Values of lattice parameter a and band gap for crystals of space group I-4m2 that contain tellurium

The table below lists the lattice parameter a and band gap of 12 crystals of space group I-4m2 that contain tellurium, calculated with PBEsol in Quantum ESPRESSO 7.5. Unlike the other columns, the mean atomic mass is derived from the formula rather than from the calculations.

| crystal | mean atomic mass (u) | a (Å) | band gap (eV) |
|---|---|---|---|
| InGeBiTe4 | 129.55 | 6.0647 | 0.0 |
| CdTe | 120.00 | 5.6522 | 0.0 |
| SnSb2Te4 | 124.66 | 6.1101 | 0.0 |
| GeBi2Te4 | 143.00 | 6.1379 | 0.0 |
| RbMnTe2 | 98.90 | 4.3053 | 0.0 |
| GeSb2Te4 | 118.08 | 6.0168 | 0.0 |
| Sc2GeTe2Se2 | 82.24 | 5.5948 | 0.0 |
| Y2TeSe2 | 92.67 | 4.3270 | 0.4 |
| ZnCd2Te3 | 112.17 | 4.4840 | 0.7 |
| Zn5Te3Se2 | 86.76 | 4.1783 | 1.0 |
| MgCd2Te3 | 105.32 | 4.5960 | 1.1 |
| Mg5Te3Se2 | 66.23 | 4.4231 | 2.0 |

There is a general tendency for the lattice parameter a to be larger when the mean atomic mass is higher. The tendency does not hold for RbMnTe2 and Sc2GeTe2Se2: RbMnTe2 has the higher mean atomic mass of the two, 98.90 u against 82.24 u, but its lattice parameter a, 4.3053 Å, is smaller than that of Sc2GeTe2Se2, 5.5948 Å. Zn5Te3Se2 likewise departs from the trend. Its mean atomic mass (86.76 u) is higher than that of Mg5Te3Se2 (66.23 u), while its lattice parameter a, at 4.1783 Å, is smaller than the 4.4231 Å of Mg5Te3Se2. A mean lattice parameter a of 5.9535 Å is found for the 4 crystals that contain germanium, against 4.7595 Å for all others in the table.